## Distance to the site's neighbours and change in volume per atom, calculated for point defects in crystals that contain sulfur

The table gives distance to the site's neighbours and change in volume per atom for 9 point defects in crystals that contain sulfur, calculated with LDA in CP2K.

| crystal | crystal structure | defect | mean distance to neighbours (Å) | change in volume (%) |
|---|---|---|---|---|
| Ga4Se3S | P3m1 | 25% Si | 2.373 | −0.559 |
| Mo4Se5S3 | P3m1 | 20% P | 2.417 | −3.309 |
| Mo4Te7S | P3m1 | 14.3% Cl | 2.573 | −3.501 |
| HgS | zinc blende | Se-doped, cell of 32 atoms | 2.617 | 0.773 |
| CuSbS2 | Pnma | 6.25% I | 2.622 | 3.064 |
| ZrTiSe2S2 | P3m1 | 12.5% As, −3% biaxial strain in the (0001) plane | 2.702 | −1.400 |
| Al8Se7S | Pm | I-doped, cell of 32 atoms | 2.808 | 1.271 |
| GeSn4Se5S5 | P3m1 | 25% Bi | 2.810 | 0.958 |
| MoSeS | P-3m1 | 25% Bi | 3.064 | 6.459 |

As a rule, though not in every case, the crystals with a larger distance to the site's neighbours also have a larger change in volume per atom. An exception is Mo4Te7S with 14.3% Cl. Its distance to the site's neighbours, 2.573 Å, is larger than that of Ga4Se3S with 25% Si, 2.373 Å, but its change in volume per atom, −3.501 %, is smaller than the −0.559 % of Ga4Se3S with 25% Si. The distance to the site's neighbours is largest for MoSeS with 25% Bi and smallest for Ga4Se3S with 25% Si.